**Calculated elastic constant C44, Poisson's ratio and volume per atom of crystals that contain aluminium**

Each row holds one of 9 crystals that contain aluminium, together with its elastic constant C44, Poisson's ratio and volume per atom. The values come from PET-OMAD-S calculations run in UPET 0.3.1.

| crystal | C44 (GPa) | Poisson's ratio | volume per atom (Å³) |
|---|---|---|---|
| YAl4N5 (I4/m) | 135.50 | 0.244 | 9.7 |
| GaAlAs2 (P3m1) | 29.49 | 0.277 | 22.8 |
| Al2AsP (P-4m2) | 50.35 | 0.283 | 21.6 |
| ScAlP2 (R-3m) | 48.51 | 0.289 | 17.1 |
| AlGaIn2As4 (P-42m) | 37.50 | 0.290 | 25.4 |
| Ta6AlSb (Pm-3) | 62.41 | 0.306 | 17.6 |
| AlIn2SbP2 (P3m1) | 22.31 | 0.319 | 26.3 |
| AlAg (NiAs type) | 33.79 | 0.369 | 16.1 |
| NbAlCu2 (Heusler) | 63.36 | 0.408 | 13.8 |

- Of all entries, YAl4N5 has the highest elastic constant C44 (135.50 GPa) and AlIn2SbP2 the lowest (22.31 GPa).
- Across the table, a smaller volume per atom is mostly found in crystals whose elastic constant C44 is higher.
- Against this tendency, Al2AsP has a higher elastic constant C44 than AlAg (50.35 GPa against 33.79 GPa) but a larger volume per atom (21.6 Å³ against 16.1 Å³).